### The band gaps of crystals of space group Cm

The following table holds results for 8 crystals of space group Cm, namely their band gaps. These were computed with PBE+D3(BJ) in Quantum ESPRESSO 7.5. The crystal structures used here were relaxed beforehand with PBEsol. The mean atomic mass in the table is not a result of the calculations. It follows directly from the chemical formula. As is usual for PBE+D3(BJ), the calculated band gaps are expected to be smaller than measured ones. The calculations describe the crystals as given, but they do not establish that all of them can be made. Some have so far existed only on paper.

```
crystal,band gap (eV),mean atomic mass (u)
Al2GaInO6,2.779,33.5
Mg5SnO6,1.881,28.0
Zn2SeS,1.707,60.4
AlGaIn2O6,1.511,42.2
Al3GaInBP6,0.486,38.5
Al3InB2P6,0.393,33.6
In3Ag5S4,0.000,84.3
GaIn4As5,0.000,90.4
```

- Among the crystals, 3 contain oxygen. Their mean band gap is 2.057 eV, compared with 0.517 eV for the remaining ones.
- Across most of the table, the crystals with a larger band gap are the ones with a lower mean atomic mass.
- One exception is Zn2SeS compared with Al3InB2P6: its band gap is larger, 1.707 eV against 0.393 eV, but its mean atomic mass of 60.4 u is higher than the 33.6 u of Al3InB2P6.